This page collects maximum atomic spin moment, maximum shift of a host atom and gap between filled and empty levels for 12 point defects in crystals that contain silicon. All values come from PBEsol calculations in VASP 6.6.1.

| crystal | crystal structure | defect | max. spin moment of an atom (μB) | max. shift of a host atom (Å) | gap between filled and empty levels (eV) |
|---|---|---|---|---|---|
| Si9Ge | R3m | Si vacancy (site 9 of 9), cell of 29 atoms | 0.01 | 0.35 | 0.000 |
| ZnSiN2 | R3m | N vacancy (next to 3 Si and 1 Zn), −1.2% biaxial strain in the (0001) plane, cell of 27 atoms | 0.09 | 0.24 | 0.000 |
| CaLi2SiO4 | I-42m | Ca vacancy, cell of 31 atoms | 0.19 | 0.16 | 0.000 |
| Sc2ZnSiO6 | P2_1/c | Si-on-Zn antisite, cell of 40 atoms | 0.24 | 0.29 | 0.000 |
| SiO2 | P3_221 | Cu interstitial, cell of 28 atoms | 0.24 | 0.64 | 0.100 |
| SiC | Imm2 | Si vacancy, −3% biaxial strain in the (110) plane, cell of 31 atoms | 0.27 | 0.14 | 0.000 |
| Si2N2O | Cmc2_1 | Cu interstitial, cell of 31 atoms | 0.27 | 0.17 | 0.000 |
| Mg4SiGeO8 | P3m1 | Mg vacancy (site 1 of 2), cell of 27 atoms | 0.30 | 0.16 | 0.000 |
| MgSiN2 | I-42d | N interstitial, cell of 33 atoms | 0.40 | 0.64 | 0.681 |
| Ge2SiN4 | I-42d | Si vacancy, cell of 27 atoms | 0.47 | 0.13 | 0.000 |
| SnSiO4 | Cmmm | Si vacancy, cell of 23 atoms | 0.49 | 0.36 | 0.000 |
| Si2GeN4 | P2_1/m | Si vacancy (site 2 of 2), cell of 27 atoms | 0.65 | 0.19 | 0.000 |

For maximum atomic spin moment, the values run between 0.01 μB for the Si vacancy in Si9Ge and 0.65 μB for the Si vacancy in Si2GeN4. In this table, maximum shift of a host atom and maximum atomic spin moment show no clear relation.